**Crystals that contain sulfur and their band gap, density and mean nearest-neighbour distance**

The table lists the band gap, density and mean nearest-neighbour distance of 8 crystals that contain sulfur, calculated with PBE in CP2K 2026.2.

| crystal | structure | band gap (eV) | density (g/cm³) | mean nearest-neighbour distance (Å) |
|---|---|---|---|---|
| GaInTeS | Pm | 0.970 | 4.598 | 2.5574 |
| Ta2S5 | Cmmm | 0.000 | 5.068 | 2.3826 |
| Zn4PbS5 | I4/mmm | 0.000 | 5.453 | 2.4832 |
| Cd3HgSe2S2 | P3m1 | 0.190 | 5.590 | 2.6182 |
| ZrWS2 | Pmm2 | 0.000 | 8.750 | 2.5343 |
| HfSO | P2_13 | 2.953 | 8.210 | 2.2403 |
| W2MoS9 | Cmmm | 0.000 | 3.727 | 2.3357 |
| SnPbTeS | R3m | 0.207 | 6.658 | 3.0283 |

No consistent trend connects the band gap with the density in this table. PBE usually gives band gaps that are smaller than those measured.